Calculations with PBE+D3(BJ) in GPAW yield the defect formation energy, maximum shift of a host atom and gap between filled and empty levels of 15 point defects in crystals that contain sulfur, which the table collects.

| crystal | crystal structure | defect | defect formation energy (eV) | max. shift of a host atom (Å) | gap between filled and empty levels (eV) |
|---|---|---|---|---|---|
| HfS2 | CdI2 type | S interstitial, −1% biaxial strain in the (0001) plane, cell of 28 atoms | 4.30 | 1.0 | 0.84 |
| W3MoSe4S4 | Pm | Se vacancy (site 1 of 4), cell of 23 atoms | 2.94 | 0.1 | 0.08 |
| W2Se3S | Pmn2_1 | S interstitial, cell of 25 atoms | 2.28 | 1.6 | 0.69 |
| Ga4Se3S | P3m1 | Ga-on-S antisite, cell of 32 atoms | 3.19 | 0.1 | 0.00 |
| MoS2 | P6_3/mmc | H interstitial, +2.4% biaxial strain in the (0001) plane, cell of 25 atoms | 1.45 | 0.1 | 0.00 |
| Al2SeS | P-6m2 | Se interstitial, cell of 33 atoms | -0.23 | 0.9 | 1.07 |
| WSeS | Cm | W vacancy (next to 1 S and 5 Se), cell of 23 atoms | 4.78 | 0.5 | 0.00 |
| WMoTeS3 | P3m1 | Te vacancy, cell of 23 atoms | 1.73 | 0.1 | 0.09 |
| HfSeS | P3m1 | S vacancy (site 1 of 4), cell of 35 atoms | 4.11 | 0.4 | 0.00 |
| TiSnSeS3 | P3m1 | S interstitial, cell of 25 atoms | 1.44 | 0.3 | 0.00 |
| W3MoSe3S5 | Cm | S vacancy (site 5 of 5), cell of 23 atoms | 3.56 | 0.1 | 0.23 |
| WMoS4 | P-6m2 | S vacancy (next to 3 W), +2.25% biaxial strain in the (0001) plane, cell of 23 atoms | 3.79 | 0.0 | 0.25 |
| W2SeS3 | P-3m1 | W vacancy (next to 3 S and 3 Se), cell of 35 atoms | 5.28 | 0.1 | 0.00 |
| ZrSn2Se2S4 | P3m1 | Sn interstitial, cell of 37 atoms | 0.55 | 0.3 | 0.00 |
| ZrHfSe2S2 | Pm | H interstitial, cell of 25 atoms | 0.71 | 0.1 | 0.00 |

Knowing the maximum shift of a host atom of a crystal here says little about its defect formation energy. No crystal here exceeds the W vacancy in W2SeS3 in defect formation energy, and none falls below the Se interstitial in Al2SeS.